## Table of band gap, minimum optical phonon frequency and bulk modulus for crystals that contain antimony

The table lists the band gap, minimum optical phonon frequency and bulk modulus of 7 crystals that contain antimony. All values were calculated with r2SCAN in the unnamed code.

```json
[
  {"crystal": "Tl4Bi3Sb", "structure": "I4/mmm", "band gap (eV)": 0.000, "min. optical phonon at Γ (cm⁻¹)": -71.58, "bulk modulus (GPa)": 39.5},
  {"crystal": "AlGa3In2Sb6", "structure": "P3m1", "band gap (eV)": 0.000, "min. optical phonon at Γ (cm⁻¹)": 26.63, "bulk modulus (GPa)": 48.8},
  {"crystal": "GaIn2Sb2As", "structure": "P3m1", "band gap (eV)": 0.000, "min. optical phonon at Γ (cm⁻¹)": 36.36, "bulk modulus (GPa)": 50.1},
  {"crystal": "BaCd2Sb2", "structure": "P-3m1", "band gap (eV)": 0.221, "min. optical phonon at Γ (cm⁻¹)": 41.62, "bulk modulus (GPa)": 40.6},
  {"crystal": "Mg3Sb2", "structure": "P-3m1", "band gap (eV)": 0.605, "min. optical phonon at Γ (cm⁻¹)": 77.56, "bulk modulus (GPa)": 46.1},
  {"crystal": "Al5Sb4As", "structure": "I-4", "band gap (eV)": 1.540, "min. optical phonon at Γ (cm⁻¹)": 88.05, "bulk modulus (GPa)": 59.1},
  {"crystal": "CuPdSnSb", "structure": "P3m1", "band gap (eV)": 0.000, "min. optical phonon at Γ (cm⁻¹)": 103.12, "bulk modulus (GPa)": 100.7}
]
```

In most cases, a higher bulk modulus goes with a higher minimum optical phonon frequency. AlGa3In2Sb6 and BaCd2Sb2 go against this tendency. The bulk modulus of AlGa3In2Sb6 is higher, 48.8 GPa against 40.6 GPa. Yet its minimum optical phonon frequency is lower, 26.63 cm⁻¹ against 41.62 cm⁻¹. GaIn2Sb2As and Mg3Sb2 also depart from the trend. With 50.1 GPa, GaIn2Sb2As has a higher bulk modulus than Mg3Sb2, which has 46.1 GPa. The minimum optical phonon frequency of GaIn2Sb2As (36.36 cm⁻¹) is still lower than the minimum optical phonon frequency of Mg3Sb2 (77.56 cm⁻¹). In this table, an imaginary frequency is listed as a negative number. Such a frequency shows that the structure is not stable in this form.